The table below lists the density of states near the Fermi level and work function of 6 films with (101) faces, all calculated with LDA in GPAW 26.7.0. Structures used here came from an earlier relaxation with PBE.

```
crystal	crystal structure	film	DOS within 0.2 eV of the Fermi level (states/eV per atom)	work function (eV)
Ti3H4Cl2(101)	–	8 Å, Cl at the surface	0.434	4.1
ZnIn2(101)	I4/mcm	10.8 Å	0.509	4.2
Al2Cu(101)	I4/mcm	3.8 Å	0.509	4.6
Ti3H4F2(101)	–	8 Å, F at the surface	0.566	4.4
TiH2(101)	–	8 Å, H at the surface	0.581	4.4
LaMn2Ge2(101)	I4/mmm	11.4 Å	0.824	4.7
```

Crystals with a larger work function mostly had a higher density of states near the Fermi level as well. Against this tendency, the density of states near the Fermi level of Al2Cu(101) (0.509 states/eV per atom) was lower than that of Ti3H4F2(101) (0.566 states/eV per atom), even though Al2Cu(101) had the larger work function (4.6 eV against 4.4 eV). The work function was largest for LaMn2Ge2(101) (4.7 eV) and smallest for Ti3H4Cl2(101) (4.1 eV).